### Mean nearest-neighbour distance and formation energy across crystals of space group P6_3mc

Using MACE at the MACE-MPA-0+D3(BJ) level, we have calculated the mean nearest-neighbour distance and formation energy of 12 crystals of space group P6_3mc, and the table below sets them side by side. Only the mean atomic mass stands apart from the calculated values, because it is determined by the formula.

```
crystal	mean nearest-neighbour distance (Å)	mean atomic mass (u)	formation energy (eV/atom)
HfSiO4	1.6805	45	-3.15
TiSiO4	1.6537	23	-2.98
TiGeO4	1.7534	31	-2.40
SnSiO4	1.6671	35	-2.11
MgZn2O3	1.9822	34	-2.00
ZnS	2.3301	49	-0.87
PtO2	2.0473	76	-0.59
SnS2	2.5749	61	-0.56
MgZnCdTe3	2.7296	97	-0.50
GaIn3N4	2.0325	59	-0.18
In3AsP2	2.5743	80	-0.18
NbGaC2	2.0337	47	0.41
```

We can see a general tendency here: where the mean nearest-neighbour distance is larger, the mean atomic mass is mostly higher as well. The tendency does not hold for TiGeO4 and SnSiO4. With a larger mean nearest-neighbour distance (1.7534 Å against 1.6671 Å), TiGeO4 still has a lower mean atomic mass (31 u against 35 u). We see the same kind of departure in MgZn2O3 and HfSiO4. Of the two, MgZn2O3 has the larger mean nearest-neighbour distance, with 1.9822 Å against 1.6805 Å for HfSiO4, and yet the mean atomic mass of MgZn2O3, 34 u, is lower than that of HfSiO4, 45 u. In the table, MgZnCdTe3 has the largest mean nearest-neighbour distance and TiSiO4 the smallest, with values of 2.7296 Å and 1.6537 Å respectively.